The formation energy, band gap and volume per atom of 14 crystals that contain bromine follow. They were calculated with VASP 6.6.1, using PBEsol.

\begin{tabular}{lrrrr}
\hline
crystal & structure & formation energy (eV/atom) & band gap (eV) & volume per atom (Å³) \\
\hline
Cs2SnPbBr3Cl3 & Cmmm & -1.4409 & 0.7 & 37.0 \\
Mg2MoBrN2 & P-6m2 & -0.6080 & 0.0 & 13.8 \\
Sn2Pb2P2BrCl & P2/m & -0.3812 & 0.0 & 26.8 \\
K6Br4O & R-3c & -1.6537 & 1.8 & 31.9 \\
La2Br3Cl3 & Pm & -2.3489 & 3.5 & 27.9 \\
GaHgSe2Br & P2/m & -0.2649 & 0.0 & 27.1 \\
Ni2AsBr & P-4m2 & -0.0127 & 0.0 & 17.9 \\
Cs2GeSnBr4Cl2 & Pmmm & -1.3340 & 0.0 & 34.2 \\
Cs3InBr6 & Fm-3m & -1.5371 & 2.8 & 42.5 \\
Ni2SbBr & P-4m2 & 0.0582 & 0.0 & 19.8 \\
Rb4TiPtBr12 & P-3m1 & -1.3731 & 1.3 & 32.1 \\
LaBr2Cl & Pm & -2.2988 & 3.4 & 28.6 \\
NaHgBr2 & R-3m & -0.8652 & 0.0 & 27.7 \\
MgSnPbBr6 & P312 & -1.1310 & 1.7 & 31.1 \\
\hline
\end{tabular}

The volume per atom is largest for Cs3InBr6, 42.5 Å³, and smallest for Mg2MoBrN2, 13.8 Å³. In most cases a larger volume per atom goes with a lower formation energy. This is a tendency, not a law. Compare Cs2GeSnBr4Cl2 and La2Br3Cl3. The volume per atom of Cs2GeSnBr4Cl2 is larger: 34.2 Å³ against 27.9 Å³. But its formation energy is higher: −1.3340 eV/atom against −2.3489 eV/atom. A close volume per atom does not imply a close formation energy. For La2Br3Cl3 the values are 27.9 Å³ and −2.3489 eV/atom. For NaHgBr2 they are 27.7 Å³ and −0.8652 eV/atom.

With PBEsol, band gaps usually come out too small. Whether each crystal can be made remains open. Some appear only on paper.